### Crystals of space group R-3m: calculated maximum zone-centre phonon frequency without LO shift and elastic constant C33

The table lists 15 crystals of space group R-3m with their maximum zone-centre phonon frequency without LO shift and elastic constant C33, calculated with PBE in SIESTA.

| crystal | max. phonon at Γ, no LO shift (cm⁻¹) | C33 (GPa) |
|---|---|---|
| LiRhO2 | 832.1 | 150 |
| InCuO2 | 620.5 | 289 |
| ScInN2 | 558.7 | 333 |
| LiScF4 | 489.7 | 81 |
| SrMgF4 | 374.3 | 112 |
| Li6ScPb | 363.7 | 52 |
| Li6LaSc | 344.9 | 27 |
| Ca4Li2CdAg | 262.9 | 50 |
| NiW | 244.7 | 437 |
| BaSnS2 | 226.1 | 72 |
| PdPt4 | 190.6 | 320 |
| Ge2SeS | 187.6 | 94 |
| Zn2AsBr | 179.2 | 94 |
| Sb | 149.4 | 37 |
| ZrHf | 120.9 | 182 |

The highest elastic constant C33 belongs to NiW, at 437 GPa. The lowest belongs to Li6LaSc, at 27 GPa. No clear link between maximum zone-centre phonon frequency without LO shift and elastic constant C33 can be seen in these values.